## Results for crystals of four elements: density and maximum atomic spin moment

I used GPAW with PBEsol to calculate the density and maximum atomic spin moment for 9 crystals of four elements. The table gives the values I obtained.

<table>
<tr><th>crystal</th><th>structure</th><th>density (g/cm³)</th><th>max. spin moment of an atom (μB)</th></tr>
<tr><td>Ti2MnSnO6</td><td>R3</td><td>5.352</td><td>4.227</td></tr>
<tr><td>MnZnCdTe3</td><td>Imm2</td><td>5.584</td><td>4.111</td></tr>
<tr><td>Rb4FeAgF8</td><td>C2/m</td><td>4.248</td><td>3.968</td></tr>
<tr><td>TiCrCuSe4</td><td>Ima2</td><td>5.766</td><td>2.632</td></tr>
<tr><td>NbCrSe2O10</td><td>P4</td><td>4.523</td><td>1.719</td></tr>
<tr><td>Cs4Ni3HgF12</td><td>R-3m</td><td>5.632</td><td>1.662</td></tr>
<tr><td>HfRuPb2O6</td><td>I4mm</td><td>10.049</td><td>1.356</td></tr>
<tr><td>Ba2CaIrO6</td><td>Fm-3m</td><td>6.944</td><td>1.283</td></tr>
<tr><td>TiMo3CN3</td><td>P3m1</td><td>8.186</td><td>0.285</td></tr>
</table>

As far as I can see, the maximum atomic spin moment tends to be smaller where the density is higher, with some exceptions. For Ti2MnSnO6 and Rb4FeAgF8, the relation is reversed. The density of Ti2MnSnO6 is higher (5.352 g/cm³ against 4.248 g/cm³), but its maximum atomic spin moment is larger (4.227 μB against 3.968 μB). The comparison of MnZnCdTe3 with NbCrSe2O10 breaks the tendency too: MnZnCdTe3 has a higher density, 5.584 g/cm³ rather than 4.523 g/cm³, but a maximum atomic spin moment that is larger, 4.111 μB rather than 1.719 μB. A similar density does not mean a similar maximum atomic spin moment here. MnZnCdTe3 and Cs4Ni3HgF12 have densities of 5.584 g/cm³ and 5.632 g/cm³, but maximum atomic spin moments of 4.111 μB and 1.662 μB. At the top of the range for density is HfRuPb2O6 with 10.049 g/cm³, and at the bottom is Rb4FeAgF8 with 4.248 g/cm³.